# Computed band gap, effective electron mass and effective hole mass for crystals that contain aluminium

Below are 10 crystals that contain aluminium with their band gap, effective electron mass and effective hole mass, each calculated with PBE using SIESTA. The calculations use crystal structures relaxed beforehand with another method, PBEsol.

```
crystal	structure	band gap (eV)	electron mass (mₑ)	hole mass (mₑ)
Sc5Al2N7	C2/m	0.3	0.28	0.40
YSc2Al3N6	P2/m	0.7	0.27	0.31
BaZrAl2O6	P4/mmm	1.7	0.60	0.82
SrZrAl2O6	P4/mmm	1.7	0.61	0.78
AlAgW2O8	C2/c	1.8	2.44	1.85
AlGa5N6	Cm	2.4	0.20	0.47
LuAlGa2O6	R3	3.1	0.32	1.99
MgAl4CdO8	F-43m	3.7	0.34	1.05
LaYAl2O6	I-42m	3.7	0.64	1.08
TaAlO4	C2/m	4.0	1.19	2.68
```

The effective electron mass ranges from 0.20 mₑ for AlGa5N6 to 2.44 mₑ for AlAgW2O8. As a rule, the effective electron mass is larger where the effective hole mass is larger, with some exceptions. Compared with SrZrAl2O6, LuAlGa2O6 has a larger effective hole mass (1.99 mₑ against 0.78 mₑ) and still an effective electron mass that is smaller (0.32 mₑ against 0.61 mₑ).